Tabulated are calculated maximum shift of a host atom, defect formation energy and maximum atomic spin moment (r2SCAN, the unnamed code) for 8 oxygen interstitials in crystals that contain oxygen.

| crystal | crystal structure | defect | max. shift of a host atom (Å) | defect formation energy (eV) | max. spin moment of an atom (μB) |
|---|---|---|---|---|---|
| Ti2NbVO8 | Cmm2 | O interstitial, cell of 25 atoms | 0.4 | 0.647 | 0.7 |
| SrTiO3 | cubic perovskite | O interstitial, cell of 41 atoms | 0.3 | 4.021 | 1.2 |
| K2TaNbO6 | P4/mmm | O interstitial, cell of 31 atoms | 0.3 | 4.713 | 1.3 |
| MnNiO3 | R-3 | O interstitial, cell of 41 atoms | 0.7 | 3.037 | 2.4 |
| LiLa2FeO6 | R-3 | O interstitial, cell of 41 atoms | 0.5 | 1.938 | 2.4 |
| Ba2CoO4 | Pnma | O interstitial, cell of 29 atoms | 0.7 | 0.678 | 2.9 |
| Ba3FeBi2O9 | P-3m1 | O interstitial, cell of 31 atoms | 0.8 | 1.258 | 3.8 |
| MnCO3 | R-3c | O interstitial, cell of 41 atoms | 0.7 | 2.616 | 4.2 |

The O interstitial in MnCO3 has the largest maximum atomic spin moment (4.2 μB), the O interstitial in Ti2NbVO8 the smallest (0.7 μB). A larger maximum shift of a host atom tends to go with a larger maximum atomic spin moment. One departure: the O interstitial in Ti2NbVO8 exceeds the O interstitial in K2TaNbO6 in maximum shift of a host atom (0.4 Å against 0.3 Å), while its maximum atomic spin moment of 0.7 μB is smaller than the 1.3 μB of the O interstitial in K2TaNbO6.

Energies are given for neutral defects, referenced to the pure elements for exchanged atoms.